### Calculated lattice parameter a, maximum zone-centre phonon frequency without LO shift and formation energy of crystals with the rock-salt structure

For 9 crystals with the rock-salt structure, lattice parameter a, maximum zone-centre phonon frequency without LO shift and formation energy were calculated with MACE-MPA-0 using MACE. The results are given below.

```
crystal  a (Å)  max. phonon at Γ, no LO shift (cm⁻¹)  formation energy (eV/atom)
LiH       4.00                                666.32                      -0.475
AlN       4.05                                412.34                      -1.290
YP        5.67                                239.90                      -1.644
InN       4.69                                212.25                       0.253
CuO       4.23                                206.53                      -0.551
TaGe      5.23                                193.50                       0.091
SiSn      5.62                                173.05                       0.320
GaN       4.26                                137.05                      -0.030
CsI       7.75                                 64.14                      -1.684
```

The formation energy ranges from -1.684 eV/atom for CsI to 0.320 eV/atom for SiSn. Within this set, formation energy does not follow lattice parameter a in any clear way. The formation energy increases steadily through the series AlN -1.290 eV/atom, GaN -0.030 eV/atom, InN 0.253 eV/atom, in which one element is replaced by the next heavier member of its group. YP and SiSn are nearly matched in lattice parameter a, at 5.67 Å and 5.62 Å. Their formation energy values, -1.644 eV/atom and 0.320 eV/atom, are not.